We ran PBE calculations in SIESTA for 9 films with (110) faces, and the table gives their density of states near the Fermi level, work function and maximum atomic spin moment. The crystal structures had been relaxed with PBEsol before these calculations.

```
crystal       crystal structure                    film  DOS within 0.2 eV of the Fermi level (states/eV per atom)  work function (eV)  max. spin moment of an atom (μB)
Ni(110)                     fcc                   4.9 Å                                                        2.0                 4.2                             0.734
Ni3Pd(110)                    –  8 Å, Pd at the surface                                                        1.7                 5.0                             0.757
CoNiPd(110)                I4mm                   5.5 Å                                                        1.3                 4.6                             1.986
Fe(110)                     bcc                  17.7 Å                                                        1.0                 4.6                             2.610
Fe3Pd(110)                Fm-3m                   4.1 Å                                                        0.9                 4.4                             2.996
Mn2AuIr(110)             P4/mmm                   5.9 Å                                                        0.9                 4.4                             4.216
MnZn(110)             CsCl type                   8.3 Å                                                        0.9                 4.4                             3.454
FeCoB(110)                 Fmmm                   3.6 Å                                                        0.8                 4.2                             2.684
FeCo(110)             CsCl type                   4.0 Å                                                        0.7                 4.4                             2.894
```

No crystal here exceeds the maximum atomic spin moment of Mn2AuIr(110), which is 4.216 μB, and none falls below that of Ni(110), which is 0.734 μB. Crystals with a larger maximum atomic spin moment mostly have a lower density of states near the Fermi level. An exception appears with Mn2AuIr(110) (maximum atomic spin moment 4.216 μB, density of states near the Fermi level 0.9 states/eV per atom) and FeCo(110) (maximum atomic spin moment 2.894 μB, density of states near the Fermi level 0.7 states/eV per atom): the crystal with the larger maximum atomic spin moment, Mn2AuIr(110), has the higher density of states near the Fermi level. The same happens for Fe3Pd(110) and FeCoB(110). Although Fe3Pd(110) has the larger maximum atomic spin moment of the two (2.996 μB for Fe3Pd(110), 2.684 μB for FeCoB(110)), its density of states near the Fermi level is higher, with 0.9 states/eV per atom against 0.8 states/eV per atom for FeCoB(110).